Table of density and mean nearest-neighbour distance for crystals of space group P4/mmm

The table lists density and mean nearest-neighbour distance for 7 crystals of space group P4/mmm, calculated with SevenNet-0 in SevenNet 0.13.0. The column of mean atomic mass was taken from the formulas, not computed.

| crystal | mean atomic mass (u) | density (g/cm³) | mean nearest-neighbour distance (Å) |
|---|---|---|---|
| CaMgO2 | 24 | 3.31 | 2.2936 |
| V3Cr5 | 52 | 7.12 | 2.4736 |
| Al2PdPt | 89 | 10.03 | 2.6664 |
| SrCaSn2O6 | 46 | 5.60 | 2.2090 |
| BaSr2Sn3O9 | 54 | 6.35 | 2.2332 |
| Mg2HfSnO6 | 44 | 5.54 | 2.1728 |
| SrEuS2 | 76 | 4.67 | 2.9989 |

A higher mean atomic mass tends to go with a larger mean nearest-neighbour distance in this set. Counterexample: SrCaSn2O6, mean atomic mass 46 u, mean nearest-neighbour distance 2.2090 Å, against CaMgO2, mean atomic mass 24 u, mean nearest-neighbour distance 2.2936 Å. The mean atomic mass is higher for SrCaSn2O6, the mean nearest-neighbour distance smaller. The mean nearest-neighbour distance ranges from 2.1728 Å for Mg2HfSnO6 to 2.9989 Å for SrEuS2.